Computed maximum zone-centre phonon frequency without LO shift, density, elastic constant C33 and mean nearest-neighbour distance for crystals of space group R3m

Calculation setup: PET-OMat-S+D3(BJ), code UPET. The table gives maximum zone-centre phonon frequency without LO shift, density, elastic constant C33 and mean nearest-neighbour distance for 9 crystals of space group R3m.

```
crystal,"max. phonon at Γ, no LO shift (cm⁻¹)",density (g/cm³),C33 (GPa),mean nearest-neighbour distance (Å)
Bi3Sb5,144.2,7.98,50,2.963
Y2ScAlN4,641.6,5.28,391,2.268
Y2ScInN4,592.3,6.22,320,2.340
Y2ScGaN4,612.4,5.86,339,2.291
GaInS2,318.8,4.36,40,2.446
Y2Sc2InN5,602.9,5.89,344,2.320
Al3In2AsP4,465.4,3.72,143,2.397
BiSbSe3,196.3,6.89,49,2.863
Ti2BrN2Cl,604.6,4.33,50,2.226
```

Crystals with a higher elastic constant C33 tend to have a higher maximum zone-centre phonon frequency without LO shift as well, though not without exceptions. Bi3Sb5 goes against this: its elastic constant C33 is higher than that of GaInS2 (50 GPa against 40 GPa), yet its maximum zone-centre phonon frequency without LO shift is lower (144.2 cm⁻¹ against 318.8 cm⁻¹). The elastic constant C33 of Y2ScAlN4 is the highest in the set (391 GPa), and that of GaInS2 is the lowest (40 GPa). 4 of the crystals contain yttrium. Their mean elastic constant C33 is 348 GPa, compared with 66 GPa for the rest. In the series Y2ScAlN4 391 GPa, Y2ScGaN4 339 GPa, Y2ScInN4 320 GPa, only one element changes, down a group, and elastic constant C33 decreases each time.